# Results for crystals of space group Fm-3m: density, elastic constant C12 and volume per atom

Calculations with PET-MAD-S 1.6 in UPET 0.3.1 yield the density, elastic constant C12 and volume per atom for 7 crystals of space group Fm-3m. These values make up the table.

```
crystal     density (g/cm³)  C12 (GPa)  volume per atom (Å³)
Cs2AuPdF6               6.4     227.61                 17.65
Y6AlGaC2                4.7      39.29                 23.03
Cs2NaLaCl6              3.2       9.06                 33.11
Cs2TeBrF6               3.9      10.20                 25.05
Rb2WCl6                 3.9      12.84                 27.03
InPd7                  11.6     140.61                 15.39
Li3Hg                   5.4      26.92                 17.12
```

The elastic constant C12 is highest for Cs2AuPdF6 (227.61 GPa). It is lowest for Cs2NaLaCl6 (9.06 GPa). Where the density is higher, the elastic constant C12 is usually higher too. InPd7 and Cs2AuPdF6 form an exception. The density of InPd7 (11.6 g/cm³) is higher than that of Cs2AuPdF6 (6.4 g/cm³). Even so, the elastic constant C12 of InPd7 (140.61 GPa) is lower than that of Cs2AuPdF6 (227.61 GPa).